## Mean nearest-neighbour distance and effective electron mass of crystals that contain tin

For 7 crystals that contain tin, the table gives the mean nearest-neighbour distance and effective electron mass as calculated with BLYP in SIESTA 5.4.2.

```
crystal            mean nearest-neighbour distance (Å)  electron mass (mₑ)
Cs2MnSnTe4 (Fddd)                                3.129                0.31
NaLaSn2O6 (I-42m)                                2.213                0.25
ZrSnPb2O6 (P4mm)                                 2.191                0.46
SrCaTiSnO6 (Pmmm)                                2.164                0.37
Ca2HfSnO6 (Amm2)                                 2.128                0.38
Si2GeSnO8 (P1)                                   1.720                0.67
Si2SnO6 (C222)                                   1.685                0.74
```

In most cases, a crystal with a larger mean nearest-neighbour distance has a smaller effective electron mass. Compare Cs2MnSnTe4 with NaLaSn2O6. The mean nearest-neighbour distance of Cs2MnSnTe4 is larger (3.129 Å against 2.213 Å), while its effective electron mass is larger (0.31 mₑ against 0.25 mₑ). At the top of the range of mean nearest-neighbour distance is Cs2MnSnTe4 with 3.129 Å. At the bottom is Si2SnO6 with 1.685 Å.